This table holds 6 crystals that contain silicon. Each row gives the density, formation energy, mean nearest-neighbour distance and electronic permittivity, calculated with PBEsol in VASP 6.6.1.

| crystal | density (g/cm³) | formation energy (eV/atom) | mean nearest-neighbour distance (Å) | electronic relative permittivity |
|---|---|---|---|---|
| Si5GeC6 (P3m1) | 3.722 | -0.158 | 1.893 | 7.31 |
| TiSi3O8 (C2/m) | 4.250 | -2.848 | 1.790 | 4.59 |
| Hf2SiGeO8 (P2/m) | 7.708 | -2.851 | 1.891 | 4.49 |
| SiGe3N4O2 (P1) | 4.153 | -0.945 | 1.735 | 3.90 |
| SiO2 (I-42d) | 2.169 | -2.886 | 1.621 | 2.22 |
| SiO2 (P6_522) | 1.824 | -2.877 | 1.611 | 2.01 |

The table shows a trend. The electronic permittivity is usually higher in crystals whose mean nearest-neighbour distance is larger. TiSi3O8 has a mean nearest-neighbour distance of 1.790 Å and an electronic permittivity of 4.59. Hf2SiGeO8 has a larger mean nearest-neighbour distance, 1.891 Å. Its electronic permittivity, 4.49, is nonetheless lower. This pair goes against the trend. Si5GeC6 and Hf2SiGeO8 have nearly the same mean nearest-neighbour distance, 1.893 Å and 1.891 Å. Their electronic permittivity differs clearly: 7.31 against 4.49.